For 12 crystals of space group R-3m, the elastic constant C12, volume per atom and shear modulus were computed with GFN1-xTB in tblite 0.8.0, and the results appear in the table.

| crystal | C12 (GPa) | volume per atom (Å³) | shear modulus (GPa) |
|---|---|---|---|
| Ti4VC5 | 180.94 | 9.43 | 132.2 |
| Ti3V2CN4 | 179.82 | 8.46 | 113.0 |
| Ti5C2N3 | 168.61 | 9.47 | 115.2 |
| HfTi4N5 | 159.25 | 9.37 | 109.0 |
| HfTi6C7 | 158.44 | 10.08 | 138.4 |
| Ti4MoC5 | 151.55 | 9.93 | 128.0 |
| Si5GeN8 | 109.50 | 9.20 | 174.4 |
| ZnPb3Se4 | 64.48 | 24.91 | 18.1 |
| ZnPb6Se7 | 60.60 | 25.47 | 15.4 |
| CuAg3Cl4 | 50.65 | 20.20 | 12.4 |
| CuAg3Br4 | 45.52 | 23.71 | 11.6 |
| AlP | 34.29 | 22.79 | 26.0 |

The elastic constant C12 ranged from 34.29 GPa for AlP to 180.94 GPa for Ti4VC5. Where the elastic constant C12 was higher, the volume per atom was usually smaller. A counterexample came from Ti5C2N3 and Si5GeN8: with 168.61 GPa the elastic constant C12 of Ti5C2N3 was higher than the 109.50 GPa of Si5GeN8, but its volume per atom of 9.47 Å³ was larger than 9.20 Å³. Among the 6 crystals that contain titanium, the elastic constant C12 averaged 166.44 GPa, against 60.84 GPa among the rest.